This entry collects the transverse speed of sound, density and elastic constant C13 of 14 crystals that contain phosphorus. All values come from GFN1-xTB calculations run in tblite 0.8.0.

| crystal | structure | transverse speed of sound (km/s) | density (g/cm³) | C13 (GPa) |
|---|---|---|---|---|
| B4P3N | P6_3mc | 7.36 | 3.0 | 52.9 |
| Al6As3P2N | P31m | 3.10 | 3.3 | 37.2 |
| Al2AsP | R3m | 3.26 | 3.1 | 38.0 |
| Al4Ga3As3P4 | R3m | 3.11 | 3.6 | 35.0 |
| AlIn2AsP2 | I-4m2 | 2.28 | 4.4 | 55.0 |
| GaInAsP | P-4m2 | 2.31 | 4.9 | 54.5 |
| GaIn4As2P3 | R3m | 2.08 | 4.9 | 43.9 |
| Ga4SbAsP2 | I-42m | 2.62 | 4.6 | 47.6 |
| Al4SbAsP2 | I-42m | 2.94 | 3.4 | 55.7 |
| BP | wurtzite | 6.88 | 2.9 | 43.3 |
| B5SbAs2P2 | R3m | 4.93 | 4.8 | 57.0 |
| Ga2InP3 | P6_3mc | 2.93 | 4.1 | 39.9 |
| AlGa2P3 | I-4m2 | 3.42 | 3.2 | 51.8 |
| Ga2AsP | R3m | 2.76 | 4.4 | 33.5 |

The transverse speed of sound and the density largely move against each other, and a lower density is found mostly among the crystals whose transverse speed of sound is higher. Compare B5SbAs2P2 with Al4SbAsP2. The former has the higher transverse speed of sound, 4.93 km/s against 2.94 km/s, but its density is higher, 4.8 g/cm³ against 3.4 g/cm³. A mean density of 4.6 g/cm³ is found for the 4 crystals that contain indium, compared with 3.6 g/cm³ for all other entries.